The rows hold 13 crystals of two elements. Their density and volume per atom are calculated values, obtained with PBEsol in VASP. The mean atomic mass is not a calculated result. It follows from the formula.

| crystal | density (g/cm³) | volume per atom (Å³) | mean atomic mass (u) |
|---|---|---|---|
| TiO (Pm-3m) | 4.8 | 10.95 | 32 |
| LiCl (C2/m) | 2.0 | 17.52 | 21 |
| BiS2 (P2_1/c) | 6.5 | 23.38 | 91 |
| CuF2 (P2_1/c) | 5.0 | 11.22 | 34 |
| SnO2 (CdI2 type) | 5.8 | 14.47 | 50 |
| Tl2S (CdI2 type) | 8.4 | 29.18 | 147 |
| KBr (CsCl type) | 3.2 | 30.45 | 60 |
| TiSi2 (P-6m2) | 4.0 | 14.48 | 35 |
| CuTe (Pmmn) | 7.2 | 22.17 | 96 |
| Ge8S7 (P1) | 4.4 | 20.41 | 54 |
| BeTe (zinc blende) | 5.1 | 22.10 | 68 |
| HfO2 (P6_3mc) | 8.6 | 13.51 | 70 |
| LiH (Cmcm) | 0.8 | 8.57 | 4 |

Sort the rows by volume per atom, and the mean atomic mass mostly rises along with it. Exceptions exist. Take LiCl: its volume per atom, 17.52 Å³, is larger than that of HfO2, 13.51 Å³. Yet its mean atomic mass, 21 u, is lower than that of HfO2, 70 u. Compare also KBr and CuTe. KBr has the larger volume per atom: 30.45 Å³, while CuTe has 22.17 Å³. Its mean atomic mass is nevertheless lower: 60 u, while CuTe has 96 u. The crystals that contain sulfur, 3 of them, have a mean volume per atom of 24.32 Å³. For those that do not, it is 16.54 Å³.